Calculated band gaps for 12 crystals that contain gallium follow. Method: r2SCAN+D4, program: VASP 6.6.1. The crystal structures used here had been relaxed with PBE. The mean atomic mass column comes from the chemical formula, not from the calculations.

```
crystal      structure  band gap (eV)  mean atomic mass (u)
Al3GaO6             Cm            4.3                 24.67
LuAl6GaO12          R3            5.4                 29.93
MgGa2O4            R3m            3.0                 32.54
MgGaInO4           R3m            2.5                 38.98
GaCuO2            Cmmm            0.0                 41.32
GaCuO2             R3m            0.0                 41.32
GaInCuO4           R3m            0.0                 44.58
GaInO3             R32            2.1                 46.51
GaInCu2O4        P-3m1            0.6                 46.95
GaIn3O6            R32            1.8                 51.02
GaIn4As2N3         R3m            0.0                 72.09
Li4GaTl3Se8        R3m            0.0                 83.90
```

Band gap and mean atomic mass tend to move in opposite directions: where band gap is larger, mean atomic mass is usually lower. The tendency does not hold for GaIn3O6 and GaCuO2 (Cmmm). Despite a larger band gap (1.8 eV against 0.0 eV), GaIn3O6 has a higher mean atomic mass, 51.02 u against 41.32 u. Mean band gap: 0.1 eV for the 4 crystals that contain copper, 2.4 eV for the rest.